# Lattice parameter c, mean nearest-neighbour distance and density of states near the Fermi level of crystals of the WC type

We calculated the lattice parameter c, mean nearest-neighbour distance and density of states near the Fermi level of 11 crystals of the WC type with AM05, using SIESTA. The table collects the results.

| crystal | c (Å) | mean nearest-neighbour distance (Å) | DOS within 0.2 eV of the Fermi level (states/eV per atom) |
|---|---|---|---|
| MoN | 2.83 | 2.17 | 0.530 |
| WN | 2.88 | 2.18 | 0.497 |
| TiCo | 3.79 | 2.50 | 1.380 |
| NbP | 3.32 | 2.52 | 0.259 |
| HfS | 3.41 | 2.58 | 0.072 |
| TiZn | 4.76 | 2.70 | 0.587 |
| GeS | 3.53 | 2.72 | 0.303 |
| TiAg | 4.82 | 2.81 | 1.307 |
| TiAl | 4.62 | 2.84 | 1.239 |
| SnS | 3.77 | 2.91 | 0.244 |
| SrLa | 6.45 | 3.88 | 1.620 |

- Crystals with a higher density of states near the Fermi level mostly have a larger lattice parameter c too.
- MoN and SnS go against this. MoN has the higher density of states near the Fermi level, 0.530 states/eV per atom to 0.244 states/eV per atom, while its lattice parameter c of 2.83 Å is smaller than the 3.77 Å of SnS.
- If we group by whether the crystals contain sulfur, the 3 that do average 0.206 states/eV per atom in density of states near the Fermi level, and the others 0.927 states/eV per atom.
- The density of states near the Fermi level ranges from 0.072 states/eV per atom for HfS up to 1.620 states/eV per atom for SrLa.